These are my PBE results from GPAW for 10 point defects in crystals that contain manganese, listing the maximum atomic spin moment and density of states near the Fermi level of each.

```
crystal     crystal structure                                       defect  max. spin moment of an atom (μB)  DOS within 0.4 eV of the Fermi level (states/eV per atom)
Mn4Se7S                    R3  Mn vacancy (next to 6 Se), cell of 23 atoms                             1.468                                                        0.6
Mn2AlInGe2               P4mm                                       25% Si                             1.941                                                        0.5
BaMn2As2               I4/mmm                   Si-doped, cell of 25 atoms                             2.074                                                        0.7
Mn2Al2GaGe               P4mm                 Mn vacancy, cell of 23 atoms                             2.217                                                        0.5
MnB2                   P6/mmm                   Ti-doped, cell of 24 atoms                             2.280                                                        0.3
La2MnFeSi2              P-4m2                 Mn vacancy, cell of 23 atoms                             2.429                                                        0.9
LaMn2Ge2               I4/mmm                 Ge vacancy, cell of 24 atoms                             2.754                                                        0.8
Mn2As                  P4/nmm                   Bi-doped, cell of 24 atoms                             3.064                                                        0.7
MnNi                CsCl type          Ni-on-Mn antisite, cell of 32 atoms                             3.434                                                        0.8
MnCrTl2Cl6             P4/mmm                                      16.7% O                             4.198                                                        0.3
```

I can't see any clear relation between the maximum atomic spin moment and the density of states near the Fermi level in this table.